Calculated maximum zone-centre phonon frequency without LO shift and minimum direct gap for crystals of space group C2/m that contain nitrogen

The table lists the maximum zone-centre phonon frequency without LO shift and minimum direct gap of 10 crystals of space group C2/m that contain nitrogen, calculated with r2SCAN in the unnamed plane-wave code.

```
crystal     max. phonon at Γ, no LO shift (cm⁻¹)  minimum direct gap (eV)
Sc4AlN5                                    672.6                      1.7
Sc2AlIn2N5                                 646.2                      2.0
YSc2In2N5                                  593.0                      1.9
ThCN                                      1897.8                      2.2
Y2Sc3GaN6                                  626.1                      1.7
YScN2                                      622.6                      1.1
YGa4N5                                     683.4                      2.0
Sc2Ga2InN5                                 671.2                      2.5
InAlN2                                     710.9                      2.2
ZnCd2C3N6                                 2049.1                      2.8
```

Of all the entries, ZnCd2C3N6 has the highest maximum zone-centre phonon frequency without LO shift, at 2049.1 cm⁻¹. The lowest maximum zone-centre phonon frequency without LO shift, 593.0 cm⁻¹, is found for YSc2In2N5. The minimum direct gap and the maximum zone-centre phonon frequency without LO shift broadly move together: crystals with a larger minimum direct gap generally have a higher maximum zone-centre phonon frequency without LO shift.

Compare Sc2AlIn2N5 with Sc4AlN5: the minimum direct gap is 2.0 eV against 1.7 eV, so larger for Sc2AlIn2N5, while the maximum zone-centre phonon frequency without LO shift of Sc2AlIn2N5 is lower, 646.2 cm⁻¹ against 672.6 cm⁻¹. Of the entries, 6 contain scandium. Their mean maximum zone-centre phonon frequency without LO shift is 638.6 cm⁻¹, compared with 1335.3 cm⁻¹ for the others. These results say nothing about whether every crystal listed can be made, and some of them exist only on paper.